**Point defects in crystals that contain sulfur: calculated distance to the site's neighbours and density of states near the Fermi level**

The table contains 7 point defects in crystals that contain sulfur. For each crystal it shows the distance to the site's neighbours and density of states near the Fermi level, calculated with vdW-DF-cx in SIESTA 5.4.2.

| crystal | crystal structure | defect | mean distance to neighbours (Å) | DOS within 0.4 eV of the Fermi level (states/eV per atom) |
|---|---|---|---|---|
| Nb2CS2 | – | 14.3% N, sheet | 2.251 | 0.300 |
| TaMoS4 | P-6m2 | Re-doped, cell of 24 atoms | 2.411 | 0.426 |
| NbWSe2S2 | P3m1 | 25% Cl | 2.525 | 0.200 |
| GaAgSO | Pmm2 | 25% Cl | 2.600 | 0.141 |
| NbSn2S6 | P-3m1 | 25% In | 2.613 | 0.393 |
| Pt5Se8S2 | P-3m1 | 12.5% Sb | 2.657 | 0.291 |
| TaS2 | CdI2 type | 25% Bi | 2.708 | 0.337 |

- Of all crystals in the table, Re-doped TaMoS4 has the highest density of states near the Fermi level and GaAgSO with 25% Cl the lowest.
- The density of states near the Fermi level does not follow the distance to the site's neighbours in any clear way for these crystals.
- The distance to the site's neighbours of GaAgSO with 25% Cl is 2.600 Å and that of NbSn2S6 with 25% In is 2.613 Å, almost the same. Their densities of states near the Fermi level, 0.141 states/eV per atom and 0.393 states/eV per atom, differ clearly.